### A look at effective electron mass, volume per atom and minimum direct gap in crystals of four elements

For 9 crystals of four elements, the effective electron mass, volume per atom and minimum direct gap shown below come from calculations with PBE+D3(BJ), run in the unnamed plane-wave code.

| crystal | structure | electron mass (mₑ) | volume per atom (Å³) | minimum direct gap (eV) |
|---|---|---|---|---|
| ZnPbTeSe | R3m | 0.344 | 31.4 | 1.18 |
| In8TeSe6S | Cm | 0.069 | 29.7 | 0.30 |
| Sc2Bi2Te3Se3 | Cm | 0.429 | 28.5 | 0.41 |
| Ga8Te2Se3S3 | P3m1 | 0.128 | 24.7 | 0.55 |
| Ga6TeSe2S3 | Cm | 0.158 | 24.0 | 0.97 |
| ZrHfSe2S2 | P3m1 | 0.500 | 23.0 | 1.19 |
| LiH3Se3C | Pna2_1 | 4.293 | 20.1 | 1.93 |
| ZrZnBr2O2 | P4mm | 0.428 | 17.9 | 1.61 |
| MgZnSn2O4 | P4/nmm | 0.411 | 14.7 | 1.59 |

Looking at volume per atom alone, ZnPbTeSe leads with 31.4 Å³, and MgZnSn2O4 trails with 14.7 Å³. As a rule, the minimum direct gap falls as the volume per atom rises in this table. Not every pair fits. With a volume per atom of 31.4 Å³, ZnPbTeSe is ahead of Sc2Bi2Te3Se3 at 28.5 Å³, but its minimum direct gap of 1.18 eV is larger than the 0.41 eV of Sc2Bi2Te3Se3. Split the table in two. The 5 crystals that contain tellurium average 27.7 Å³ in volume per atom, the remainder 18.9 Å³.